# Films with (110) faces: calculated density of states near the Fermi level and mean nearest-neighbour distance

For 11 films with (110) faces, the table reports density of states near the Fermi level and mean nearest-neighbour distance as obtained from calculations with vdW-DF-C09. These calculations were carried out in SIESTA.

```
crystal,crystal structure,film,DOS within 0.2 eV of the Fermi level (states/eV per atom),mean nearest-neighbour distance (Å)
InNi2Sn(110),Heusler,9.0 Å,0.568,2.648
Co5Mo4Si6(110),–,"9 Å, Mo at the surface",0.945,2.310
Li4Cd2AgAu(110),–,"9 Å, Au at the surface",0.487,2.734
V(110),bcc,4.2 Å,1.768,2.392
LiBi(110),P4/mmm,11.8 Å,0.361,3.123
Ga4Ni3(110),C2/m,10.9 Å,0.510,2.392
Li4Cd2AgHg(110),–,"9 Å, Hg at the surface",0.421,2.809
CoSi2(110),–,"9 Å, Si at the surface",0.561,2.306
Li2CdAg(110),–,"9 Å, Ag at the surface",0.518,2.758
Li4Cd2CuAg(110),–,"9 Å, Cu at the surface",0.525,2.642
V4Co5Si6(110),–,"9 Å, V at the surface",0.746,2.297
```

Across the table, the density of states near the Fermi level is highest for V(110) and lowest for LiBi(110). The two values are 1.768 states/eV per atom and 0.361 states/eV per atom. In most cases, a larger mean nearest-neighbour distance goes with a lower density of states near the Fermi level.

One exception concerns InNi2Sn(110) and Ga4Ni3(110). Of the two, InNi2Sn(110) has the larger mean nearest-neighbour distance, at 2.648 Å compared with 2.392 Å. Its density of states near the Fermi level of 0.568 states/eV per atom is nevertheless higher than the 0.510 states/eV per atom found for Ga4Ni3(110). The mean density of states near the Fermi level is 0.462 states/eV per atom over the 5 crystals that contain lithium. Over all other crystals it is 0.850 states/eV per atom.